This entry collects 6 crystals of three elements. For each one I list the density and volume per atom, calculated in VASP 6.6.1 at the PBEsol+D3(BJ) level.

\begin{tabular}{lrr}
\hline
crystal & density (g/cm³) & volume per atom (Å³) \\
\hline
CsSnI3 (cubic perovskite) & 4.80 & 43.71 \\
CsPbBr3 (cubic perovskite) & 4.91 & 39.21 \\
AgGaS2 (I-42d) & 4.94 & 20.30 \\
TlCu2S2 (I4/mmm) & 7.60 & 17.29 \\
BaTiO3 (R3m) & 6.20 & 12.50 \\
MgZn2O3 (P-3m1) & 5.99 & 9.39 \\
\hline
\end{tabular}

The density runs from 4.80 g/cm³ for CsSnI3 up to 7.60 g/cm³ for TlCu2S2. I see a tendency for the volume per atom to be smaller where the density is higher. I note TlCu2S2 as an exception. Against MgZn2O3, it has the higher density (7.60 g/cm³ against 5.99 g/cm³), while its volume per atom is larger (17.29 Å³ against 9.39 Å³). Why is TlCu2S2 denser than MgZn2O3 despite the larger volume per atom? Its mean atomic mass is higher: 79.12 u compared with 33.84 u. That accounts for it. CsPbBr3 and AgGaS2 have nearly the same density (4.91 g/cm³ and 4.94 g/cm³), but clearly different volumes per atom (39.21 Å³ and 20.30 Å³).